# Crystals that contain indium, calculated band gaps

Below are band gaps for 8 crystals that contain indium. These are calculated values, obtained with TPSS in VASP 6.6.1. All structures had first been relaxed using PBEsol. Mean atomic masses are given from the formula and are not calculation results.

```
crystal       structure  band gap (eV)  mean atomic mass (u)
AlInB2Sb4            Cm           0.00                 81.31
GaIn3Sb4           P3m1           0.00                112.65
Y2ScInN4           R-3m           0.84                 49.20
AlGa2InSbAs3       Pmm2           0.00                 78.47
In2TeS           Pmn2_1           0.40                 97.32
VInO4              Cmmm           0.73                 38.29
Al2InSb2As        I-4m2           0.54                 81.20
InAuSb2            P3m1           0.00                138.83
```

AlInB2Sb4 and Al2InSb2As have nearly the same mean atomic mass, 81.31 u and 81.20 u. Their band gaps differ clearly: 0.00 eV against 0.54 eV. Where the mean atomic mass is higher, the band gap is mostly smaller. In2TeS and AlGa2InSbAs3 go against this tendency. In2TeS has the higher mean atomic mass of the two (97.32 u against 78.47 u). Yet its band gap is larger: 0.40 eV against 0.00 eV. The 5 crystals that contain antimony have a mean band gap of 0.11 eV. The others have a mean of 0.66 eV.